Computed band gaps for crystals of space group C2/m

Computed with r2SCAN+D3(BJ)-ATM (unnamed code): band gaps for 7 crystals of space group C2/m. Geometries come from an earlier relaxation with PBE+D3(BJ). The mean atomic mass column is taken from the formula, not calculated.

```
crystal   band gap (eV)  mean atomic mass (u)
HfTeSe            0.000                128.35
HfPt2S6           0.992                 84.56
As2Te3            0.191                106.53
PtSnSe4           0.000                104.95
HfPt2Te6          0.000                148.25
HfPt2Se6          0.372                115.83
ZrHf2Se6          0.477                102.45
```

HfPt2S6 0.992 eV, HfPt2Se6 0.372 eV, HfPt2Te6 0.000 eV: the band gap decreases at each step down the group. Crystals with a higher mean atomic mass mostly have a smaller band gap. One exception is HfPt2Se6. Its mean atomic mass is higher than that of PtSnSe4 (115.83 u vs 104.95 u), but its band gap is larger (0.372 eV vs 0.000 eV). Averaged over the 3 crystals that contain tellurium, the band gap is 0.064 eV, against 0.460 eV for the rest.